I computed minimum optical phonon frequency, bulk modulus and shear modulus for 8 crystals that contain bismuth with SevenNet-l3i5, using SevenNet. The results are in the table. The mean atomic mass column comes straight from the formula.

```
crystal          structure  min. optical phonon at Γ (cm⁻¹)  mean atomic mass (u)  bulk modulus (GPa)  shear modulus (GPa)
CuBiO2                P4mm                              101                 76.13               48.92                11.93
TlBiSeS               C2/m                               33                131.10               35.87                16.05
Ni3Bi4                C2/m                               56                144.57               80.85                21.23
Bi4PClO4              C2/m                               23                 96.63               44.92                23.57
InNi2Bi             Pmn2_1                               67                110.30               98.32                24.61
FeBiBr              Pmn2_1                               46                114.91               60.29                26.15
RbBiO2                R-3m                              -95                 81.61               64.10                31.08
NiBiO3    cubic perovskite                             -179                 63.13              175.82                71.07
```

The shear modulus is highest for NiBiO3, with 71.07 GPa, and lowest for CuBiO2, with 11.93 GPa. Where the minimum optical phonon frequency is higher, the shear modulus is mostly lower. InNi2Bi and TlBiSeS go against this. InNi2Bi has the higher minimum optical phonon frequency (67 cm⁻¹ against 33 cm⁻¹), yet its shear modulus is higher: 24.61 GPa against 16.05 GPa. I split the table: 3 crystals contain nickel, with a mean shear modulus of 38.97 GPa. The rest have a mean of 21.76 GPa. I report imaginary phonon frequencies as negative numbers here. Any such entry shows that the structure is not stable as given.